Density, minimum direct gap and volume per atom of crystals of three elements

The table below lists the density, minimum direct gap and volume per atom of 8 crystals of three elements, as calculated with rev-vdW-DF2 in VASP 6.6.1.

```
crystal  structure  density (g/cm³)  minimum direct gap (eV)  volume per atom (Å³)
Zn3SeC         R32             5.67                      1.0                 16.81
ScTlSe2       R-3m             6.56                      1.0                 25.79
AlBN2         Pmmn             2.88                      3.7                  9.49
ZrSeS         P3m1             4.71                      1.2                 23.77
Sn4Se7S       P3m1             5.67                      0.7                 25.85
CdSnO3         R-3             6.97                      1.1                 13.29
W2SeS3          Pm             8.04                      1.5                 18.68
Sn2TeSe     P2_1/m             6.21                      0.5                 29.68
```

Crystals with a larger minimum direct gap tend, on the whole, to have a smaller volume per atom. ZrSeS departs from this tendency. Its minimum direct gap is larger than that of Zn3SeC (1.2 eV against 1.0 eV), yet its volume per atom is larger (23.77 Å³ against 16.81 Å³). The comparison of W2SeS3 with CdSnO3 likewise departs from the trend. Here W2SeS3 exhibits the larger minimum direct gap (1.5 eV versus 1.1 eV), yet its volume per atom of 18.68 Å³ is larger than the 13.29 Å³ found for CdSnO3. At the extremes of the table are AlBN2, whose minimum direct gap of 3.7 eV is the largest minimum direct gap listed, and Sn2TeSe, whose minimum direct gap of 0.5 eV is the smallest minimum direct gap. The 3 crystals that contain tin have a mean minimum direct gap of 0.8 eV, compared with 1.7 eV for the remainder.